Elastic constant C13 and shear modulus of crystals of space group P3m1

This table holds 14 crystals of space group P3m1. For each one it gives the elastic constant C13 and shear modulus, as calculated with MACE-MPA-0+D3(BJ) in MACE 0.3.16.

\begin{tabular}{lrr}
\hline
crystal & C13 (GPa) & shear modulus (GPa) \\
\hline
GaBP2 & 82.6 & 48 \\
MgZnCd2S4 & 42.9 & 16 \\
MgZn2Se3 & 36.9 & 21 \\
MgZnSe2 & 35.4 & 18 \\
MgZnCdSe3 & 33.8 & 16 \\
Al2CS & 33.4 & 55 \\
LaInTe3 & 30.3 & 8 \\
Zn3Cd2HgTe6 & 28.9 & 15 \\
TiPtS4 & 17.9 & 28 \\
Ga8Te3Se3S2 & 15.9 & 19 \\
Al3Ga5Se8 & 15.5 & 21 \\
Zr2SeS3 & 11.5 & 20 \\
GaIn3Se2S2 & 9.9 & 18 \\
Hf2SeS3 & 8.2 & 25 \\
\hline
\end{tabular}

In this table, the elastic constant C13 and the shear modulus show no clear relation. MgZnCdSe3 and Al2CS are close in elastic constant C13, with 33.8 GPa and 33.4 GPa. In shear modulus they are far apart, at 16 GPa and 55 GPa.